**Crystals that contain selenium: formation energy, mean nearest-neighbour distance, band gap and density**

The table lists the formation energy, mean nearest-neighbour distance, band gap and density of 10 crystals that contain selenium, calculated with mBEEF in VASP.

| crystal | structure | formation energy (eV/atom) | mean nearest-neighbour distance (Å) | band gap (eV) | density (g/cm³) |
|---|---|---|---|---|---|
| Al4SeCN2 | I-42m | −0.891 | 1.991 | 0.98 | 3.6 |
| GaAg2BSe4 | I-4 | −0.288 | 2.271 | 1.32 | 5.7 |
| Li2Al2SeS3 | C2 | −1.438 | 2.312 | 4.28 | 2.5 |
| LiGaSeS | I2_12_12_1 | −1.096 | 2.364 | 3.30 | 3.6 |
| SnSeS | P4/mbm | −0.088 | 2.502 | 0.00 | 5.2 |
| Sn4Se5S3 | Cm | −0.352 | 2.637 | 0.99 | 5.1 |
| CdHg2Se3 | Cmc2_1 | −0.358 | 2.674 | 0.00 | 7.0 |
| Sn4Se7S | R3m | −0.326 | 2.674 | 0.94 | 5.4 |
| SnSe2 | Fd-3m | −0.315 | 2.715 | 0.94 | 5.5 |
| Sn3Te2Se | I4/mmm | −0.242 | 3.056 | 0.00 | 6.3 |

CdHg2Se3 has the highest density in the table, 7.0 g/cm³, and Li2Al2SeS3 the lowest density, 2.5 g/cm³. Crystals with a higher density mostly have a smaller band gap. GaAg2BSe4 goes against this: its density is higher than that of SnSeS (5.7 g/cm³ against 5.2 g/cm³), yet its band gap is larger (1.32 eV against 0.00 eV). Mean density: 4.4 g/cm³ for the 5 crystals that contain sulfur, 5.6 g/cm³ for the others.